The following table reports calculated electron affinity, ionisation energy and band gap for 10 films that contain tin, obtained with rSCAN in VASP. Structural relaxation had been carried out separately with r2SCAN before the properties were computed.

\begin{tabular}{lrrrrr}
\hline
crystal & crystal structure & film & electron affinity (eV) & ionisation energy (eV) & band gap (eV) \\
\hline
Rb2SnBr6(111) & Fm-3m & 6.1 Å & 4.6 & 6.736 & 2.12 \\
SrSnS2(010) & P2\_1/c & 17.5 Å & 2.3 & 4.090 & 1.84 \\
HfSnO4(100) & Cmmm & 10.1 Å & 6.0 & 7.601 & 1.59 \\
SnPb4TeS4(11-20) & R3m & 4.2 Å & 3.2 & 4.733 & 1.55 \\
ZrSnS4(110) & Imma & 10.3 Å & 5.1 & 6.495 & 1.36 \\
SnO2(001) & Pbcn & 10.5 Å & 6.5 & 7.606 & 1.09 \\
MgSnAs2(110) & I-42d & 10.8 Å & 4.4 & 5.455 & 1.05 \\
SnPb4Te5(11-20) & R-3m & 9.1 Å & 3.9 & 4.856 & 1.00 \\
Si3Sn(010) & Fmm2 & 9.6 Å, H-capped & 3.8 & 4.696 & 0.94 \\
Si2SnN4(010) & P2\_1/m & 7.6 Å & 5.5 & 5.831 & 0.29 \\
\hline
\end{tabular}

The band gap ranges from 0.29 eV for Si2SnN4(010) to 2.12 eV for Rb2SnBr6(111). No systematic correlation between the band gap and the ionisation energy is apparent in these data.